The table below lists maximum shift of a host atom, defect formation energy and gap between filled and empty levels for 13 oxygen interstitials, all calculated with r2SCAN+rVV10 in the unnamed plane-wave code.

| crystal | crystal structure | defect | max. shift of a host atom (Å) | defect formation energy (eV) | gap between filled and empty levels (eV) |
|---|---|---|---|---|---|
| LaY3O6 | P3m1 | O interstitial, cell of 31 atoms | 0.8 | 0.6 | 4.26 |
| ZnO | P4_2/mnm | O interstitial, +3% biaxial strain in the (001) plane, cell of 33 atoms | 0.8 | 1.1 | 1.25 |
| W4Te7Se | Cm | O interstitial, cell of 25 atoms | 0.1 | −1.1 | 0.88 |
| CdPbSeS | R3m | O interstitial, cell of 29 atoms | 0.7 | −0.5 | 1.39 |
| WMoSe2S2 | P3m1 | O interstitial, cell of 37 atoms | 1.7 | 0.0 | 0.23 |
| SrTiO3 | cubic perovskite | O interstitial, cell of 41 atoms | 0.3 | 3.9 | 1.77 |
| C | Fmmm | O interstitial, cell of 49 atoms | 0.2 | 1.6 | 0.00 |
| GaIn3Se4 | P3m1 | O interstitial, cell of 33 atoms | 0.4 | −0.6 | 0.98 |
| B6PN5 | P31m | O interstitial, cell of 37 atoms | 0.6 | 3.5 | 2.74 |
| GeSb2S4 | R3m | O interstitial, cell of 29 atoms | 1.2 | −1.5 | 0.62 |
| HfTiPb2O6 | P4mm | O interstitial, cell of 31 atoms | 0.7 | 1.2 | 3.11 |
| BN | R3m | O interstitial, cell of 51 atoms | 0.2 | 1.7 | 3.79 |
| BaS2 | C2/c | O interstitial, cell of 25 atoms | 0.3 | −1.2 | 1.71 |

Of all the crystals listed, the O interstitial in WMoSe2S2 has the largest maximum shift of a host atom (1.7 Å) and the O interstitial in W4Te7Se the smallest (0.1 Å). There is no obvious pattern connecting defect formation energy with maximum shift of a host atom in the table. Taking the 4 crystals that contain sulfur as one group, their mean maximum shift of a host atom is 1.0 Å, while the rest of the table averages 0.5 Å. We treat the defects as neutral and take the pure elements as the source and sink for exchanged atoms.